## Table of Young's modulus, Poisson's ratio and mean nearest-neighbour distance for crystals of space group Cm

Listed here are 11 crystals of space group Cm with their Young's modulus, Poisson's ratio and mean nearest-neighbour distance. The values were calculated with Stillinger-Weber, using LAMMPS. Mean atomic masses are derived from the formulae, not from the calculations.

```
crystal        Young's modulus (GPa)  Poisson's ratio  mean atomic mass (u)  mean nearest-neighbour distance (Å)
Zn4TeSeS2                      91.66            0.318                  66.5                               2.4127
Zn3Cd2SeS4                     88.99            0.295                  62.8                               2.4028
ZnHg5Te3Se3                    47.26            0.341                 140.7                               2.6383
ZnCd4HgTe3Se3                  61.15            0.299                 111.3                               2.6359
Zn7Hg2Te6S3                    69.08            0.333                  95.6                               2.5229
ZnCd2HgS4                      83.63            0.288                  77.4                               2.4312
Hg7Te5S2                       42.66            0.351                 150.4                               2.6643
Cd4TeSeS2                      78.29            0.257                  90.0                               2.5802
Zn2Cd2HgTe5                    51.26            0.320                 119.4                               2.7005
Hg4SeS3                        60.89            0.341                 122.2                               2.5471
Hg4TeSeS2                      51.28            0.347                 134.1                               2.5806
```

A higher Young's modulus generally goes with a lower mean atomic mass in this table, with some exceptions. Compared with Zn3Cd2SeS4, Zn4TeSeS2 has the higher Young's modulus (91.66 GPa against 88.99 GPa) and yet the higher mean atomic mass (66.5 u against 62.8 u). For Zn4TeSeS2 91.66 GPa, Cd4TeSeS2 78.29 GPa, Hg4TeSeS2 51.28 GPa, where one element moves down its group, the Young's modulus diminishes throughout. No crystal in the table exceeds the Young's modulus of Zn4TeSeS2, which is 91.66 GPa, and none falls below that of Hg7Te5S2, which is 42.66 GPa. Crystals that contain mercury, 8 in number, show a mean Young's modulus of 58.40 GPa, compared with 86.31 GPa for the rest.